This memo collects calculated minimum optical phonon frequency, maximum zone-centre phonon frequency without LO shift and mean nearest-neighbour distance for 11 crystals that contain tantalum. The calculations were run with PET-OMat-S in UPET.

```
crystal    structure  min. optical phonon at Γ (cm⁻¹)  max. phonon at Γ, no LO shift (cm⁻¹)  mean nearest-neighbour distance (Å)
Ta2W       CdI2 type                            110.8                                   154                               2.8030
Zr2Ta3          R-3m                             31.1                                   156                               2.9118
Ta4W3           R-3m                             19.5                                   172                               2.7663
Ta3Nb2        I4/mmm                             54.9                                   184                               2.8718
TaW2          I4/mmm                            156.7                                   204                               2.7712
TaNbSb2           Cm                             71.2                                   232                               2.8038
MgTa2PbN4      I-4m2                           -146.7                                   503                               2.2420
Ta2NbN3        P-6m2                             68.0                                   552                               2.2348
Ta2W2CN3        Imm2                            135.9                                   680                               2.2056
TaNb2V3N6         Pm                            167.2                                   702                               2.1178
Li2TaPO6         R-3                            142.6                                   902                               1.8022
```

The largest mean nearest-neighbour distance in the table belongs to Zr2Ta3 (2.9118 Å), and the smallest belongs to Li2TaPO6 (1.8022 Å). The maximum zone-centre phonon frequency without LO shift and the mean nearest-neighbour distance mostly move in opposite directions. A crystal with a higher maximum zone-centre phonon frequency without LO shift usually has a smaller mean nearest-neighbour distance. One exception: TaNbSb2 has a higher maximum zone-centre phonon frequency without LO shift than Ta4W3 (232 cm⁻¹ against 172 cm⁻¹), while the mean nearest-neighbour distance of TaNbSb2 is larger (2.8038 Å against 2.7663 Å). For reading the phonon table: a negative frequency is an imaginary one, and its presence means that this form of the structure is not stable.